The table below lists the mean nearest-neighbour distance, formation energy and density of 10 crystals that contain tungsten. I calculated all values with optB86b-vdW in VASP.

```
crystal     structure  mean nearest-neighbour distance (Å)  formation energy (eV/atom)  density (g/cm³)
RbWN2F         P4/mmm                                 2.19                     -0.9050             7.64
WMo2C3            R32                                 2.20                     -0.2320            10.97
W3Mo2C5         P-6m2                                 2.20                     -0.2328            12.80
Zr3Al2W3C4       P3m1                                 2.29                     -0.4809             9.38
WMoTe2S2         P3m1                                 2.53                     -0.5129             7.72
HfW2Si6          C222                                 2.56                     -0.3303             9.20
Re2W3            R-3m                                 2.68                      0.0748            19.86
W3Mo2            R-3m                                 2.73                     -0.0044            15.70
Nb3W5           Im-3m                                 2.78                     -0.0674            15.06
ZrTaW            Imma                                 2.86                     -0.0674            13.17
```

No crystal in the table has a density above that of Re2W3 (19.86 g/cm³) or below that of RbWN2F (7.64 g/cm³). A higher formation energy tends to come with a higher density here, although the pattern is not strict. There are exceptions, such as WMo2C3 and W3Mo2C5: WMo2C3 has the higher formation energy (-0.2320 eV/atom against -0.2328 eV/atom), yet its density is lower (10.97 g/cm³ against 12.80 g/cm³).